Comparison of crystals that contain gallium by mean nearest-neighbour distance, formation energy, elastic constant C11 and estimated Vickers hardness

Below are the mean nearest-neighbour distance, formation energy, elastic constant C11 and estimated Vickers hardness of 14 crystals that contain gallium, obtained from r2SCAN calculations in VASP.

```
crystal	structure	mean nearest-neighbour distance (Å)	formation energy (eV/atom)	C11 (GPa)	estimated Vickers hardness (GPa)
GaInSb2	R3m	2.706	-0.212	85.6	3.99
AlGaIn2Sb4	P-4m2	2.722	-0.229	89.3	4.14
Al3GaSb4	P-43m	2.670	-0.247	85.8	4.93
GaBP2	P-4m2	2.113	-0.272	247.1	13.77
Ga2SbAs	P3m1	2.513	-0.291	113.5	5.67
GaInN2	P3m1	1.998	-0.321	259.4	11.07
Ga3SbAs2	P3m1	2.491	-0.347	122.7	6.12
Ga4SbAs3	P-43m	2.493	-0.371	107.9	6.53
Ga4SbP3	P6_3mc	2.401	-0.393	147.9	7.50
GaB2PN2	I-4m2	1.782	-0.399	459.6	25.67
Al2GaSbAs2	P3m1	2.490	-0.407	123.0	5.98
Ga5InAs6	P3m1	2.463	-0.427	132.3	6.46
Ga4InAs5	I-4	2.472	-0.438	118.5	6.51
GaAlP2	P3m1	2.363	-0.624	168.7	8.12
```

The mean nearest-neighbour distance broadly decreases as the estimated Vickers hardness increases across the table. Compared with Al2GaSbAs2, Ga4SbAs3 has a higher estimated Vickers hardness (6.53 GPa against 5.98 GPa) but a larger mean nearest-neighbour distance (2.493 Å against 2.490 Å), contrary to the trend. Among these crystals, the estimated Vickers hardness is highest for GaB2PN2 (25.67 GPa) and lowest for GaInSb2 (3.99 GPa). Of the crystals listed, 4 contain phosphorus. Their estimated Vickers hardness averages 13.77 GPa, that of the others 6.14 GPa.